Densities of states near the Fermi level: results for crystals that contain nickel

This table covers 12 crystals that contain nickel. Listed are densities of states near the Fermi level, calculated at the BEEF-vdW level with VASP 6.6.1. Crystal structures were relaxed beforehand with r2SCAN. Mean atomic mass is taken from the formula and is not an output of the calculations.

| crystal | structure | mean atomic mass (u) | DOS within 0.2 eV of the Fermi level (states/eV per atom) |
|---|---|---|---|
| Ni4Mo | I4/m | 66.1 | 1.03 |
| Ti2CoNi2Si4 | P3m1 | 42.7 | 0.32 |
| Ni3Sn4 | C2/m | 93.0 | 0.41 |
| Co3Ni3Pd | R3m | 65.6 | 1.17 |
| Ni3Ge | Cu3Au type | 62.2 | 0.59 |
| NiPd2Sn4 | Cm | 106.6 | 0.38 |
| Al5Co2NiIr2 | P2/m | 69.6 | 0.42 |
| Co3Ni3Ir | R3m | 77.9 | 1.32 |
| Co3Ni3Ru | R3m | 64.8 | 1.39 |
| NiIrSn4 | P4/mmm | 121.0 | 0.35 |
| FeCo3Ni3 | R3m | 58.4 | 1.17 |
| NiCu3Se2S2 | Cmm2 | 58.9 | 0.79 |

At the top of the density of states near the Fermi level range is Co3Ni3Ru with 1.39 states/eV per atom. At the bottom is Ti2CoNi2Si4 with 0.32 states/eV per atom. No clear link between mean atomic mass and density of states near the Fermi level appears in these data. Of the crystals, 3 contain tin. Their density of states near the Fermi level averages 0.38 states/eV per atom, against 0.91 states/eV per atom for the remainder.